# Calculated c-axis product of resistivity and mean free path and Drude plasma energy of crystals of space group P4mm that contain germanium

For 6 crystals of space group P4mm that contain germanium, c-axis product of resistivity and mean free path and Drude plasma energy were computed at the PBE level using VASP and are summarized in the table. The mean atomic mass column is obtained from composition alone, not from the calculations.

```
crystal    c-axis product of resistivity and mean free path (×10⁻¹⁶ Ω m²)  Drude plasma energy (eV)  mean atomic mass (u)
CoNiSiGe                                                             10.2                     4.803                    55
FeCoSiGe                                                             14.4                     4.031                    54
CoRuSiGe                                                             18.7                     4.530                    65
WMoSi2Ge2                                                            37.1                     2.459                    80
NbWSi2Ge2                                                            55.8                     3.688                    80
TaWSi2Ge2                                                            58.2                     3.824                    94
```

In most cases the c-axis product of resistivity and mean free path is smaller where the Drude plasma energy is higher. TaWSi2Ge2 deviates from this trend: its Drude plasma energy (3.824 eV) exceeds that of WMoSi2Ge2 (2.459 eV), yet its c-axis product of resistivity and mean free path (58.2 ×10⁻¹⁶ Ω m²) is larger than that of WMoSi2Ge2 (37.1 ×10⁻¹⁶ Ω m²). Averaged over the 3 crystals that contain tungsten, the Drude plasma energy is 3.324 eV. The other crystals average 4.455 eV. The highest Drude plasma energy is found for CoNiSiGe, the lowest Drude plasma energy for WMoSi2Ge2.